Each row gives density, bulk modulus and elastic constant C33 for one of 9 crystals that contain tellurium. The numbers were calculated with SevenNet-0, using SevenNet 0.13.0.

```
crystal	density (g/cm³)	bulk modulus (GPa)	C33 (GPa)
MoTeO6 (P4mm)	4.7	147.4	272
RhTe (NiAs type)	9.3	120.6	205
Co3Sn2Te2 (R-3m)	8.5	116.6	143
Zn3Te2Se (P3m1)	5.3	45.7	80
Zn5Te4Se (R3m)	5.4	44.8	77
Cd8Te4Se3S (P3m1)	5.3	36.6	59
Eu2TeSe (R-3m)	6.6	35.5	59
Cd2TeSe (R3m)	5.4	35.9	59
TiSn3Te8 (R-3m)	5.9	11.6	16
```

Of all entries, MoTeO6 has the highest bulk modulus, 147.4 GPa. TiSn3Te8 has the lowest one, 11.6 GPa. The bulk modulus tends to follow the elastic constant C33. Higher values of one mostly come with higher values of the other. Averaged over the 5 crystals that contain selenium, the bulk modulus is 39.7 GPa. For the rest it is 99.0 GPa.